**Density of states near the Fermi level, net spin moment per atom and degree of spin polarisation near the Fermi level of crystals of four elements**

For 6 crystals of four elements we calculated the density of states near the Fermi level, net spin moment per atom and degree of spin polarisation near the Fermi level with vdW-DF-cx in SIESTA, and the table collects those values. One thing to keep in mind: the structures were relaxed beforehand with a different method, rev-vdW-DF2. The mean atomic mass column is just worked out from the formula of each crystal.

\begin{tabular}{lrrrrr}
\hline
crystal & structure & DOS within 0.2 eV of the Fermi level (states/eV per atom) & mean atomic mass (u) & net moment per atom (μB) & degree of spin polarisation (\%) \\
\hline
WMoBi2Br2 & P-6m2 & 1.03 & 142.93 & 0.1 & 15 \\
TiSiSnC & R3m & 0.68 & 51.67 & 0.0 & 11 \\
CrPtTeS & R3m & 0.48 & 101.68 & 0.6 & 64 \\
MnPtTeS & R3m & 0.43 & 102.42 & 0.8 & 55 \\
VWTe3Se & P3m1 & 0.29 & 116.09 & 0.1 & 46 \\
VMoTe2Se2 & P3m1 & 0.26 & 93.34 & 0.1 & 41 \\
\hline
\end{tabular}

There's a tendency here. Where the degree of spin polarisation near the Fermi level is higher, the net spin moment per atom is usually larger as well. Against the trend, CrPtTeS has a higher degree of spin polarisation near the Fermi level than MnPtTeS, 64 % against 55 %, and a net spin moment per atom that is smaller, 0.6 μB against 0.8 μB. For net spin moment per atom, the two ends are MnPtTeS at 0.8 μB and TiSiSnC at 0.0 μB. Some of these crystals exist only on paper, and calculations like these cannot tell us which of them can be made.